What follows is a table of ionisation energy and net spin moment per atom for 14 single layers, computed with VASP at the HSE06 level. The calculations start from crystal structures that had previously been relaxed with PBE.

```
crystal   ionisation energy (eV)  net moment per atom (μB)
NiF2                         9.8                       0.7
Mn2CrO6                      9.3                       0.9
LaGdBr6                      8.5                       0.9
NiCl2                        8.2                       0.7
MnBr2                        7.3                       1.7
TiCl3                        6.9                       0.2
CrSiS3                       6.7                       0.6
MnI2                         6.5                       1.7
CrI3                         6.5                       0.8
VSeS                         6.4                       0.3
MnPS3                        6.4                       1.0
CrI2                         6.1                       1.3
CrSiTeS2                     5.9                       0.6
MnBi2Se4                     5.9                       0.7
```

There is no evident connection between the ionisation energy and the net spin moment per atom of the crystals listed here. MnI2 and MnPS3 have nearly the same ionisation energy, 6.5 eV and 6.4 eV, but clearly different net spin moments per atom, 1.7 μB and 1.0 μB.